### Crystals that contain oxygen: volume per atom and band gap

This table gives the volume per atom and band gap of 11 crystals that contain oxygen as calculated with revPBE in GPAW.

| crystal | volume per atom (Å³) | band gap (eV) |
|---|---|---|
| ZrSiO4 (Cmmm) | 10.7 | 1.5 |
| InCuO2 (R-3m) | 14.5 | 0.2 |
| TiSiO4 (Cmmm) | 9.6 | 1.1 |
| HfO2 (I4_1/amd) | 14.6 | 4.4 |
| CaZrO3 (cubic perovskite) | 14.3 | 3.3 |
| ScAl2GaO6 (R3) | 10.1 | 4.1 |
| AlInO3 (R3c) | 10.8 | 2.3 |
| GeSn3O8 (Cmmm) | 12.0 | 0.6 |
| BaNbO3 (cubic perovskite) | 14.2 | 0.0 |
| GeSnO4 (P-4m2) | 11.5 | 0.6 |
| Hf3SiO8 (Cmmm) | 11.8 | 2.7 |

The band gap and the volume per atom show no clear relation in this table. No crystal here exceeds HfO2 in volume per atom, which reaches 14.6 Å³, and none falls below TiSiO4, which comes to 9.6 Å³. Averaged over the 3 crystals that contain silicon, the volume per atom is 10.7 Å³, and over the remaining ones it is 12.8 Å³. Measured band gaps are usually larger than those calculated with revPBE. Measured volumes are usually slightly smaller than those from revPBE, and measured densities correspondingly slightly higher.